Band gaps of crystals of space group Imm2

We calculated the band gaps of 10 crystals of space group Imm2 with RPBE+D3 in GPAW 26.7.0. The results are collected in the table below. The crystal structures were relaxed beforehand with a different method, PBEsol. Unlike the other columns, the mean atomic mass is fixed by the formula and needs no calculation.

```
crystal    mean atomic mass (u)  band gap (eV)
CdHg2Te2S                 133.5          0.000
GaSb2P3                    67.7          0.000
Ga2InSbN2                  67.3          0.000
BeHg2Te2S                 116.2          0.000
ZnHg2Te2S                 125.6          0.000
MgHg2Te2S                 118.8          0.190
AlIn2N3                    49.8          0.617
GaIn2P3                    65.4          1.037
Al2GaP3                    36.1          1.693
AlGa2N3                    34.7          2.595
```

Crystals with a larger band gap mostly have a lower mean atomic mass. This is a tendency, not a strict rule. MgHg2Te2S and Ga2InSbN2 do not follow this tendency. MgHg2Te2S has the larger band gap (0.190 eV against 0.000 eV), but its mean atomic mass is higher (118.8 u against 67.3 u). The mean band gap is 1.635 eV for the 3 crystals that contain aluminium and 0.175 eV for the crystals that do not.